### Calculated band gap and density of crystals of three elements

Calculations with r2SCAN in VASP give the band gap and density for each of the 14 crystals of three elements in the table.

```
crystal   structure  band gap (eV)  density (g/cm³)
CoRu3Si8      Pm-3m            0.0             5.67
NbSbTe4        Imma            0.0             6.07
ZrTi3Re8       P3m1            0.0            14.53
Li2PdH4      I4/mmm            1.6             3.18
CrCuS2          R3m            0.4             4.57
Zr3HfS8        Amm2            1.2             4.74
W5Mo2N7       P-6m2            0.0            14.01
Zn3Te2S        P3m1            0.8             5.25
W6P5N         P-62m            0.0            12.75
Cr3W2N5       P-6m2            0.0            10.89
ScBN2           R3m            2.9             3.46
Cs2TiF6       P-3m1            5.5             4.30
CaSnO3       I4/mcm            3.1             5.45
Ba2SO          Pnnm            2.5             4.90
```

On the whole, the density and the band gap move in opposite directions: where the density is higher, the band gap is mostly smaller. An exception can be seen in CaSnO3 and CrCuS2. With a density of 5.45 g/cm³ against 4.57 g/cm³, CaSnO3 has the higher density, and still its band gap is larger: 3.1 eV against 0.4 eV for CrCuS2. Among the crystals, 3 contain tungsten. Their mean band gap is 0.0 eV, while the other crystals have a mean of 1.6 eV.